# Electron affinity and band gap of films with (11-20) faces

We calculated the electron affinity and band gap of 11 films with (11-20) faces with LDA in GPAW. The results are collected in the table below. The structures used here are not relaxed with the same method. They were relaxed earlier with PBE.

```json
[
  {"crystal": "In2AsP(11-20)", "crystal structure": "R3m", "film": "8.6 Å", "electron affinity (eV)": 4.2, "band gap (eV)": 0.96},
  {"crystal": "GaInP2(11-20)", "crystal structure": "R3m", "film": "8.1 Å", "electron affinity (eV)": 4.2, "band gap (eV)": 1.30},
  {"crystal": "AlGaPN(11-20)", "crystal structure": "P3m1", "film": "10.6 Å", "electron affinity (eV)": 4.9, "band gap (eV)": 0.33},
  {"crystal": "MgZnSeS(11-20)", "crystal structure": "P3m1", "film": "4.0 Å", "electron affinity (eV)": 3.6, "band gap (eV)": 2.95},
  {"crystal": "AgInTe2(11-20)", "crystal structure": "R3m", "film": "9.3 Å", "electron affinity (eV)": 4.7, "band gap (eV)": 0.44},
  {"crystal": "GaInSbP(11-20)", "crystal structure": "R3m", "film": "4.3 Å", "electron affinity (eV)": 3.8, "band gap (eV)": 1.52},
  {"crystal": "MgZnO2(11-20)", "crystal structure": "R3m", "film": "8.2 Å", "electron affinity (eV)": 4.1, "band gap (eV)": 1.82},
  {"crystal": "AlP(11-20)", "crystal structure": "wurtzite", "film": "11.7 Å", "electron affinity (eV)": 4.0, "band gap (eV)": 1.85},
  {"crystal": "Be3Se2O(11-20)", "crystal structure": "–", "film": "11 Å, O at the surface", "electron affinity (eV)": 1.9, "band gap (eV)": 3.14},
  {"crystal": "GaInAsN(11-20)", "crystal structure": "P3m1", "film": "7.4 Å", "electron affinity (eV)": 4.5, "band gap (eV)": 0.33},
  {"crystal": "MgCdTe2(11-20)", "crystal structure": "R3m", "film": "4.6 Å", "electron affinity (eV)": 3.5, "band gap (eV)": 2.41}
]
```

The table shows a tendency for the electron affinity to decrease as the band gap increases. Some crystals do not fit this tendency. MgZnSeS(11-20) and MgCdTe2(11-20) do not follow this tendency. MgZnSeS(11-20) has the larger band gap (2.95 eV against 2.41 eV), but its electron affinity is larger (3.6 eV against 3.5 eV).